**Table of lattice parameter c and lattice parameter b for crystals of space group Fdd2 that contain arsenic**

Entries: 7 crystals of space group Fdd2 that contain arsenic. For each, lattice parameter c and lattice parameter b as calculated with PBE+U (VASP 6.6.1).

\begin{tabular}{lrr}
\hline
crystal & c (Å) & b (Å) \\
\hline
Sr2GdSb2As2 & 5.993 & 18.109 \\
SrEu2As4 & 6.010 & 17.919 \\
Eu3Sb2As2 & 6.201 & 18.619 \\
CaV2As2O10 & 7.500 & 16.878 \\
SrV2As2O10 & 7.581 & 16.962 \\
V2MnAs2O10 & 7.417 & 16.991 \\
V2CdAs2O10 & 7.459 & 17.089 \\
\hline
\end{tabular}

In most rows a larger lattice parameter b goes with a smaller lattice parameter c. Counterexample: lattice parameter b of Eu3Sb2As2 is larger than that of Sr2GdSb2As2 (18.619 Å, 18.109 Å), yet the lattice parameter c of Eu3Sb2As2 is larger (6.201 Å, 5.993 Å). The largest lattice parameter c belongs to SrV2As2O10 (7.581 Å) and the smallest to Sr2GdSb2As2 (5.993 Å).